In the following table I have gathered the formation energy, elastic constant C13 and shear modulus of 9 crystals of space group R3, which were obtained from PBE calculations carried out in the unnamed code. The mean atomic mass is included for comparison, and it is obtained from the chemical formula rather than from the calculations.

| crystal | formation energy (eV/atom) | C13 (GPa) | mean atomic mass (u) | shear modulus (GPa) |
|---|---|---|---|---|
| Ge3Sn3As8 | 0.145 | 21.0 | 83.81 | 14.8 |
| Ga7Sb3AsP3 | -0.265 | 26.5 | 72.94 | 38.5 |
| Mg5ZnSe6 | -1.161 | 31.8 | 55.06 | 16.9 |
| AlGaIn2S6 | -0.644 | 46.1 | 51.87 | 29.6 |
| Mg2SiSnO6 | -2.335 | 65.1 | 29.14 | 88.5 |
| Lu3ScAl2Ga2O12 | -2.896 | 77.0 | 47.76 | 77.0 |
| NaLi3Nb2Sb2O12 | -2.050 | 81.7 | 33.26 | 91.7 |
| Y2Sc3GaN6 | -1.399 | 97.9 | 38.87 | 49.9 |
| Sc3Al2GaN6 | -1.271 | 115.2 | 28.55 | 62.9 |

There is a tendency in the table for a higher formation energy to go together with a lower shear modulus, even if not every crystal fits it. One exception can be seen when comparing Ga7Sb3AsP3 with Mg5ZnSe6. Although Ga7Sb3AsP3 has the higher formation energy (-0.265 eV/atom against -1.161 eV/atom), its shear modulus of 38.5 GPa is higher than that of Mg5ZnSe6, which is 16.9 GPa. A mean shear modulus of 85.7 GPa is found for the 3 crystals that contain oxygen, against 35.4 GPa for all the others. The two ends of the range of shear modulus are NaLi3Nb2Sb2O12, with the highest shear modulus of 91.7 GPa, and Ge3Sn3As8, with the lowest shear modulus of 14.8 GPa.